# Debye temperature and estimated Vickers hardness of crystals that contain antimony, a worked exercise

Here 15 crystals that contain antimony are set out with their Debye temperature and estimated Vickers hardness. None of these figures is measured: each was computed with PBE in the unnamed code.

| crystal | structure | elastic Debye temperature (K) | estimated Vickers hardness (GPa) |
|---|---|---|---|
| AlGa3SbAs2P | Cm | 330 | 5.8 |
| GaAlSb2 | P-4m2 | 265 | 4.4 |
| Ga2SbAs | Pmc2_1 | 275 | 4.9 |
| Ga7Sb3P4 | R3 | 329 | 6.0 |
| Al2In4SbAs3P2 | P1 | 275 | 4.4 |
| Ga7Sb3As2P2 | P1 | 306 | 5.6 |
| Ga2SbP | Pmc2_1 | 310 | 5.5 |
| GaInSb2 | P-4m2 | 212 | 3.4 |
| InSb | zinc blende | 188 | 2.9 |
| Ga7Sb3AsP3 | R3 | 318 | 5.8 |
| Ga4SbAsP2 | Amm2 | 334 | 6.0 |
| Al3In3Sb2AsP3 | Pmm2 | 292 | 4.6 |
| AlGa5Sb2As4 | P1 | 299 | 5.3 |
| AlGa2InSb4 | Cm | 234 | 3.8 |
| Al2Ga2SbAs2P | P2 | 343 | 5.8 |

Averaged over the 5 crystals that contain indium, the estimated Vickers hardness comes to 3.8 GPa, compared with 5.5 GPa for the rest. Crystals with a higher Debye temperature tend, on the whole, to have a higher estimated Vickers hardness as well. Compare Al2Ga2SbAs2P with Ga7Sb3P4. The Debye temperature of Al2Ga2SbAs2P is higher (343 K against 329 K), while its estimated Vickers hardness is lower (5.8 GPa against 6.0 GPa).